Listed below are 12 films that contain gallium together with their mean nearest-neighbour distance, density of states near the Fermi level, work function and band gap, each obtained from a PBE calculation in GPAW 26.7.0.

| crystal | crystal structure | film | mean nearest-neighbour distance (Å) | DOS within 0.2 eV of the Fermi level (states/eV per atom) | work function (eV) | band gap (eV) |
|---|---|---|---|---|---|---|
| AlGa2Co3(110) | – | 12 Å, Al at the surface | 2.4602 | 0.605 | 4.9 | 0.0 |
| MnGaNi2(100) | I4/mmm | 5.7 Å | 2.4796 | 0.670 | 4.4 | 0.0 |
| Ti2GaAs3(11-20) | P-6m2 | 5.4 Å | 2.5111 | 0.497 | 4.6 | 0.0 |
| GaCo2Sn(110) | P4/mmm | 8.6 Å | 2.5248 | 0.755 | 4.5 | 0.0 |
| V2Ga5(100) | P4/mbm | 4.5 Å | 2.5602 | 1.062 | 4.3 | 0.0 |
| ScTaGa2Si2(100) | C2 | 8.9 Å | 2.5677 | 0.585 | 4.2 | 0.0 |
| Zn2Ga9Sn(010) | – | 8 Å, Zn at the surface | 2.6146 | 0.423 | 4.2 | 0.0 |
| MnGa(101) | P4/mmm | 10.9 Å | 2.6335 | 0.616 | 4.5 | 0.0 |
| LiGa2Pd(110) | Heusler | 6.6 Å | 2.6517 | 0.394 | 4.1 | 0.0 |
| GaSn(10-10) | NiAs type | 7.6 Å | 2.7483 | 0.549 | 4.1 | 0.0 |
| Al3Ga(100) | P2_1/m | 19.9 Å | 2.8324 | 0.396 | 4.2 | 0.0 |
| HfGa(11-20) | WC type | 7.8 Å | 2.8528 | 0.866 | 3.2 | 0.0 |

In terms of mean nearest-neighbour distance, HfGa(11-20) (2.8528 Å) and AlGa2Co3(110) (2.4602 Å) mark the two ends of the range. As a rule, though not without exceptions, the crystals with a larger mean nearest-neighbour distance are those with a smaller work function.

MnGa(101) and V2Ga5(100) illustrate an exception: the mean nearest-neighbour distance of MnGa(101) (2.6335 Å) is larger than that of V2Ga5(100) (2.5602 Å), but the work function of MnGa(101) (4.5 eV) is larger than that of V2Ga5(100) (4.3 eV). Another exception is found in Al3Ga(100) and LiGa2Pd(110). Although Al3Ga(100) has the larger mean nearest-neighbour distance, at 2.8324 Å compared with 2.6517 Å, its work function is larger, being 4.2 eV against 4.1 eV for LiGa2Pd(110).